Table 1 lists the band gaps of 10 crystals of space group P4mm that contain oxygen, calculated at the LDA level with GPAW. For the geometries, we relied on an earlier relaxation with PBEsol. The column of mean atomic masses follows from the composition alone and required no calculation.

| crystal | mean atomic mass (u) | band gap (eV) |
|---|---|---|
| SrHfO3 | 63 | 3.64 |
| Ba2HfTiO6 | 60 | 2.40 |
| TiSnPb2O6 | 68 | 2.13 |
| BaTiO3 | 47 | 1.77 |
| Ti2SnPb3O9 | 65 | 1.60 |
| HfTi2Pb3O9 | 69 | 1.56 |
| HfSnO3 | 69 | 1.35 |
| ScBiO3 | 60 | 1.26 |
| ReMoO6 | 47 | 0.00 |
| ZrNbPb2O6 | 69 | 0.00 |

No clear relation between band gap and mean atomic mass is apparent in this table. Separating the 4 crystals that contain hafnium from the rest gives mean band gaps of 2.24 eV and 1.13 eV, respectively.

Not all of these crystals are necessarily accessible, since calculations of this kind do not address whether they can be made, and some exist only on paper.